Computed surface energy and mean nearest-neighbour distance of films with (001) faces that contain aluminium

The table lists surface energy and mean nearest-neighbour distance for 12 films with (001) faces that contain aluminium. All values were calculated with MEAM in LAMMPS 22 Jul 2025.

```
crystal       crystal structure    film  surface energy (J/m²)  mean nearest-neighbour distance (Å)
MgAl(001)                 Fd-3m   6.4 Å                   0.72                                2.907
Al(001)                     fcc   8.1 Å                   0.85                                2.860
MgAl4(001)                 C2/m  18.7 Å                   0.80                                2.857
Al6Co(001)                 Immm   9.8 Å                   0.95                                2.655
AlPd8(001)               I4/mmm   3.9 Å                   1.73                                2.617
Al2Ni(001)                 Immm   8.0 Å                   1.12                                2.539
AlPt(001)                 P2_13   7.3 Å                   1.26                                2.465
Al4Ni3(001)                C2/m   4.6 Å                   1.19                                2.397
Al4Co3(001)                C2/m  13.5 Å                   1.50                                2.368
AlCo(001)                 P2_13   6.8 Å                   1.68                                2.325
Al2CoNi(001)               P2_1   4.6 Å                   1.44                                2.294
AlN(001)              rock salt  14.2 Å                   1.58                                2.045
```

Sorting by the surface energy roughly sorts the crystals by the mean nearest-neighbour distance in reverse. One exception involves AlPd8(001) and Al2CoNi(001). Of the two, AlPd8(001) has the higher surface energy, 1.73 J/m² to 1.44 J/m². Its mean nearest-neighbour distance, at 2.617 Å, is larger than the 2.294 Å of Al2CoNi(001). AlPd8(001) has the highest surface energy in the table, at 1.73 J/m². MgAl(001) has the lowest, at 0.72 J/m².